### Crystals of three elements: minimum direct gaps

The calculations cover 10 crystals of three elements. They were run with LDA in PySCF. The table collects the resulting minimum direct gaps. Before these calculations, all structures had been relaxed with PBE+D3(BJ). The column for mean atomic mass comes from the chemical formula alone.

| crystal | structure | minimum direct gap (eV) | mean atomic mass (u) |
|---|---|---|---|
| ScAlO3 | P3m1 | 3.464 | 23.99 |
| HfTiO4 | P-3m1 | 2.383 | 48.39 |
| ZrAsBr | P3m1 | 1.554 | 82.02 |
| W2SeS3 | Cm | 1.503 | 90.47 |
| WMo3S8 | Pmm2 | 1.425 | 60.68 |
| Mo2SeS3 | P2_1/m | 1.290 | 61.18 |
| W4TeSe7 | P3m1 | 1.218 | 117.98 |
| Mo2SeS3 | Pmm2 | 1.165 | 61.18 |
| W2TeSe3 | P2_1/m | 0.983 | 122.03 |
| ZnPbSe2 | R3m | 0.672 | 107.63 |

ScAlO3 has the largest minimum direct gap here, 3.464 eV. ZnPbSe2 has the smallest, 0.672 eV. Crystals with a larger minimum direct gap mostly have a lower mean atomic mass. This is a tendency, not a strict rule. Compare W2SeS3 with Mo2SeS3 (Pmm2). The minimum direct gap of W2SeS3 is larger, 1.503 eV against 1.165 eV. But the mean atomic mass of W2SeS3 is higher, 90.47 u against 61.18 u.